Calculated volume per atom and Fermi velocity for crystals that contain molybdenum

This page collects the calculated volume per atom and Fermi velocity of 9 crystals that contain molybdenum, obtained with PBEsol in VASP 6.6.1.

| crystal | structure | volume per atom (Å³) | mean Fermi velocity (×10⁵ m/s) |
|---|---|---|---|
| TaMoC2 | P4/mmm | 10.582 | 7.01 |
| MoBC | P-6m2 | 8.420 | 5.61 |
| ZrMoSiC | R3m | 14.221 | 3.26 |
| Ta3Mo | P4/mmm | 16.990 | 5.48 |
| TaWMo2 | Heusler | 15.897 | 7.35 |
| RuMoN2 | P4/mmm | 9.788 | 3.34 |
| Mo2SiC | R-3m | 12.666 | 4.11 |
| TiAl2Mo | Pmmm | 15.245 | 3.97 |
| NiMoSi2 | P4/mmm | 12.416 | 5.08 |

TaWMo2 tops the table in Fermi velocity with 7.35 ×10⁵ m/s, while ZrMoSiC is at the bottom with 3.26 ×10⁵ m/s. No clear trend connects Fermi velocity with volume per atom in this table. The 3 crystals that contain tantalum have a mean Fermi velocity of 6.61 ×10⁵ m/s, the others one of 4.23 ×10⁵ m/s.